The following table gathers calculated defect formation energy and density of states near the Fermi level for 13 point defects in crystals that contain aluminium. The calculations were performed in SIESTA at the PBE level.

```json
[
  {"crystal": "AlGeAsSe", "crystal structure": "P4/mmm", "defect": "As-on-Ge antisite, cell of 32 atoms", "defect formation energy (eV)": 0.539, "DOS within 0.4 eV of the Fermi level (states/eV per atom)": 0.23},
  {"crystal": "Al2PtIr", "crystal structure": "P4/mmm", "defect": "Al vacancy, cell of 31 atoms", "defect formation energy (eV)": 1.976, "DOS within 0.4 eV of the Fermi level (states/eV per atom)": 0.23},
  {"crystal": "AlCuPt2", "crystal structure": "P4/mmm", "defect": "Pt vacancy, cell of 31 atoms", "defect formation energy (eV)": 2.107, "DOS within 0.4 eV of the Fermi level (states/eV per atom)": 0.24},
  {"crystal": "Al2CuRu", "crystal structure": "P4/mmm", "defect": "C interstitial, cell of 33 atoms", "defect formation energy (eV)": 2.680, "DOS within 0.4 eV of the Fermi level (states/eV per atom)": 0.30},
  {"crystal": "AlCu", "crystal structure": "P4/mmm", "defect": "Cu vacancy, +1.5% biaxial strain in the (001) plane, cell of 31 atoms", "defect formation energy (eV)": 0.329, "DOS within 0.4 eV of the Fermi level (states/eV per atom)": 0.31},
  {"crystal": "TiTaAl6", "crystal structure": "P4/mmm", "defect": "Ti vacancy, cell of 31 atoms", "defect formation energy (eV)": 2.606, "DOS within 0.4 eV of the Fermi level (states/eV per atom)": 0.32},
  {"crystal": "Al3CuAg2", "crystal structure": "P3m1", "defect": "Cu-on-Al antisite (next to 3 Ag and 9 Al), cell of 24 atoms", "defect formation energy (eV)": 0.087, "DOS within 0.4 eV of the Fermi level (states/eV per atom)": 0.32},
  {"crystal": "TaNbAl6", "crystal structure": "C2/m", "defect": "Nb-on-Al antisite (next to 8 Al, 3 Nb and 1 Ta), cell of 24 atoms", "defect formation energy (eV)": 1.771, "DOS within 0.4 eV of the Fermi level (states/eV per atom)": 0.33},
  {"crystal": "LuAl8Cu4", "crystal structure": "I4/mmm", "defect": "Al-on-Cu antisite, cell of 26 atoms", "defect formation energy (eV)": 1.321, "DOS within 0.4 eV of the Fermi level (states/eV per atom)": 0.34},
  {"crystal": "Al6NiRh2Ru3", "crystal structure": "Immm", "defect": "Al vacancy (next to 2 Ni, 2 Rh and 4 Ru), cell of 23 atoms", "defect formation energy (eV)": 3.957, "DOS within 0.4 eV of the Fermi level (states/eV per atom)": 0.45},
  {"crystal": "Sr5Al9", "crystal structure": "R-3m", "defect": "Al vacancy (11-fold site), cell of 27 atoms", "defect formation energy (eV)": 1.012, "DOS within 0.4 eV of the Fermi level (states/eV per atom)": 0.48},
  {"crystal": "Al3FeCo4", "crystal structure": "Im-3m", "defect": "Co vacancy, cell of 31 atoms", "defect formation energy (eV)": 1.421, "DOS within 0.4 eV of the Fermi level (states/eV per atom)": 0.53},
  {"crystal": "Ti4AlCdC2", "crystal structure": "P-6m2", "defect": "C-on-Al antisite, cell of 32 atoms", "defect formation energy (eV)": 3.409, "DOS within 0.4 eV of the Fermi level (states/eV per atom)": 0.58}
]
```

The defect formation energy ranges from 0.087 eV for the Cu-on-Al antisite in Al3CuAg2 to 3.957 eV for the Al vacancy in Al6NiRh2Ru3. Within this table, the defect formation energy and the density of states near the Fermi level show no clear relation to one another. The defects are neutral, and their energies refer to atoms exchanged with the pure elements.